## Calculated gap between filled and empty levels and maximum atomic spin moment for point defects in crystals that contain oxygen

Let's start with the table. It holds the gap between filled and empty levels and maximum atomic spin moment of 10 point defects in crystals that contain oxygen, all computed with PBE in the unnamed code.

```
crystal      crystal structure                        defect  gap between filled and empty levels (eV)  max. spin moment of an atom (μB)
LaNbO4                  I4_1/a    Ti-doped, cell of 24 atoms                                      0.00                               0.1
MgZnO2                   P-4m2  Mg vacancy, cell of 63 atoms                                      0.00                               0.3
Na2TaNbO6                   R3  Nb vacancy, cell of 39 atoms                                      0.06                               0.7
HfZnFe2O6                   R3  Zn vacancy, cell of 39 atoms                                      0.26                               3.5
BPO4                       I-4   P vacancy, cell of 47 atoms                                      0.42                               0.8
BaTi2PbO6                 Imm2                      12.5% Fe                                      0.40                               2.8
MgZn2CdO4                 Amm2                        25% Ag                                      0.02                               0.3
BaSnP2O8                  C2/m                      12.5% Si                                      0.00                               0.3
Al3GaO6                     Cm    Zn-doped, cell of 40 atoms                                      0.00                               0.1
In4SiGe3O14               R-3m    Al-doped, cell of 44 atoms                                      0.00                               0.1
```

If you sort by maximum atomic spin moment, the gap between filled and empty levels tends to climb along with it. It is a tendency, not a strict rule. One pair that breaks the pattern is the Zn vacancy in HfZnFe2O6 and the P vacancy in BPO4. The maximum atomic spin moment of the Zn vacancy in HfZnFe2O6 is 3.5 μB and that of the P vacancy in BPO4 is 0.8 μB, yet the gap between filled and empty levels of the Zn vacancy in HfZnFe2O6, 0.26 eV, is smaller than the 0.42 eV of the P vacancy in BPO4.